A table of crystals that contain iodine with their minimum optical phonon frequency, maximum zone-centre phonon frequency without LO shift and mean nearest-neighbour distance

Let us work through a set of 13 crystals that contain iodine. Their minimum optical phonon frequency, maximum zone-centre phonon frequency without LO shift and mean nearest-neighbour distance were calculated with UPET at the PET-MAD-S 1.6+D3(BJ) level and are listed below. The mean atomic mass is not a result of the calculations. It follows directly from the chemical formula.

\begin{tabular}{lrrrrr}
\hline
crystal & structure & min. optical phonon at Γ (cm⁻¹) & max. phonon at Γ, no LO shift (cm⁻¹) & mean atomic mass (u) & mean nearest-neighbour distance (Å) \\
\hline
AsPI4N2 & Cm & 15.27 & 1091.33 & 80 & 2.0578 \\
Zn2PI & R3m & 53.09 & 366.78 & 72 & 2.3919 \\
HfPI & P3m1 & 85.33 & 299.64 & 112 & 2.6772 \\
CuAuIBr & P3m1 & -72.06 & 174.38 & 117 & 2.6788 \\
HfTiI8 & P2 & 28.51 & 276.00 & 124 & 2.7065 \\
Sb2SeSI2 & Pmn2\_1 & 26.63 & 317.79 & 101 & 2.7399 \\
Tl2Pt4Bi3I3 & Cm & 41.74 & 153.50 & 183 & 2.7478 \\
MgIBr & P3m1 & 81.14 & 278.49 & 77 & 2.7706 \\
AgAuIBr & P3m1 & -48.52 & 150.82 & 128 & 2.7942 \\
CdHgI4 & P-4m2 & 14.84 & 162.73 & 137 & 2.8138 \\
Cs2PdI6 & Fm-3m & 35.79 & 201.70 & 126 & 2.9870 \\
SrCaSbI & P4/mmm & 48.38 & 177.95 & 94 & 3.1633 \\
SnPb3I8 & P2/m & 20.21 & 126.49 & 146 & 3.2156 \\
\hline
\end{tabular}

If we sort by mean nearest-neighbour distance, SnPb3I8 comes out on top with 3.2156 Å and AsPI4N2 ends up last with 2.0578 Å. In most rows, the maximum zone-centre phonon frequency without LO shift is lower when the mean nearest-neighbour distance is larger. This is a tendency rather than a strict rule. Compare MgIBr and CuAuIBr. MgIBr has the larger mean nearest-neighbour distance, 2.7706 Å against 2.6788 Å. But its maximum zone-centre phonon frequency without LO shift, 278.49 cm⁻¹, is higher than the 174.38 cm⁻¹ of CuAuIBr. Look at the signs in the phonon table. Any negative entry is how an imaginary frequency is written, and an imaginary frequency tells us the structure is not stable in this form.